Electron affinity and band gap for a set of films that contain arsenic

Using Quantum ESPRESSO with LDA, we calculated the electron affinity and band gap of 9 films that contain arsenic. The results are tabulated here.

```
crystal	crystal structure	film	electron affinity (eV)	band gap (eV)
AlGaSbAs(11-20)	R3m	4.1 Å	3.9	1.414
GaInSbAs(11-20)	P3m1	4.2 Å	4.1	1.330
CdHgAsI(11-20)	R3m	8.9 Å	4.1	1.127
In3AsP2(100)	Imm2	8.3 Å	4.2	1.061
Hg2AsI(11-20)	R3m	8.9 Å	4.3	1.058
GaIn2AsP2(010)	Imm2	18.3 Å	4.4	0.731
Al2SbAs(11-20)	R3m	18.7 Å	4.5	0.493
AlB3As2P2(11-20)	R3m	8.5 Å	5.0	0.323
B3SbAsP(11-20)	P3m1	6.8 Å	5.0	0.255
```

We find the smallest band gap for B3SbAsP(11-20), 0.255 eV, and the largest for AlGaSbAs(11-20), 1.414 eV. In general, electron affinity falls as band gap rises in this set.